Below are 10 point defects in crystals that contain gallium with their maximum atomic spin moment and gap between filled and empty levels. All values are calculated: PBE0@PBE, run in GPAW. The geometries come from an earlier PBEsol relaxation.

```
crystal,crystal structure,defect,max. spin moment of an atom (μB),gap between filled and empty levels (eV)
YAl2GaN4,P-42m,"Y vacancy, cell of 31 atoms",0.234,1.84
GaAlN2,P3m1,"Al interstitial, cell of 37 atoms",0.158,1.73
GaAl3N4,P-42m,"Al vacancy (site 1 of 2), −3% biaxial strain in the (001) plane, cell of 31 atoms",0.224,1.58
NbGaO4,Pmc2_1,"Ga vacancy, cell of 23 atoms",0.379,3.87
Al3GaO6,Cm,"N-doped, cell of 30 atoms",0.289,3.91
AlGa2N3,Cm,"Al interstitial, cell of 37 atoms",0.156,1.43
GaN,zinc blende,"Ga vacancy, cell of 31 atoms",0.226,1.46
Ga2CdSe4,I-4,"Ga vacancy (site 1 of 2), cell of 34 atoms",0.200,1.79
GaS,–,"Zn-doped, sheet, cell of 36 atoms",0.134,1.51
GaInO3,R32,"N-doped, cell of 40 atoms",0.267,2.88
```

The maximum atomic spin moment and the gap between filled and empty levels tend to rise together in this table. One exception: the Ga vacancy in GaN has a larger maximum atomic spin moment than the Al interstitial in GaAlN2, 0.226 μB against 0.158 μB, but its gap between filled and empty levels is smaller, 1.46 eV against 1.73 eV.

Of all entries, the Ga vacancy in NbGaO4 has the largest maximum atomic spin moment (0.379 μB) and Zn-doped GaS the smallest (0.134 μB). I split the table: 3 crystals contain oxygen, with a mean maximum atomic spin moment of 0.312 μB. The rest have a mean of 0.190 μB.